We calculated the mean nearest-neighbour distance and density of 10 crystals that contain phosphorus. The method was PBEsol, and the program was VASP 6.6.1. The results are in the table. Unlike the other columns, the mean atomic mass was not computed. It was derived from the formula.

| crystal | mean nearest-neighbour distance (Å) | mean atomic mass (u) | density (g/cm³) |
|---|---|---|---|
| RbTiCuPN (Pmm2) | 2.2632 | 48 | 4.02 |
| CaMgPb2P4 (I-4) | 2.6080 | 75 | 4.43 |
| Ga7As3P4 (Cm) | 2.3741 | 60 | 4.69 |
| AlIn7Sb2P6 (Pm) | 2.5332 | 79 | 4.88 |
| GaIn2AsP2 (P3m1) | 2.4905 | 73 | 4.92 |
| TaPO5 (C2/c) | 1.6486 | 42 | 5.36 |
| In4SbAs2P (Pmm2) | 2.6174 | 95 | 5.46 |
| CuAg2PSe4 (I-4) | 2.3652 | 78 | 5.74 |
| In4AsPN2 (Pm) | 2.2766 | 74 | 5.95 |
| TaP (wurtzite) | 2.4033 | 106 | 9.46 |

A higher mean atomic mass generally went with a larger mean nearest-neighbour distance. This was a tendency, not a strict rule. CuAg2PSe4 went against this. Its mean atomic mass was higher than that of GaIn2AsP2 (78 u against 73 u). Yet its mean nearest-neighbour distance was smaller: 2.3652 Å against 2.4905 Å. The same happened with TaP and CaMgPb2P4. TaP had a higher mean atomic mass (106 u for TaP, 75 u for CaMgPb2P4). But its mean nearest-neighbour distance was smaller, at 2.4033 Å compared with 2.6080 Å. Of all the crystals, In4SbAs2P reached the largest mean nearest-neighbour distance: 2.6174 Å. TaPO5 had the smallest mean nearest-neighbour distance: 1.6486 Å.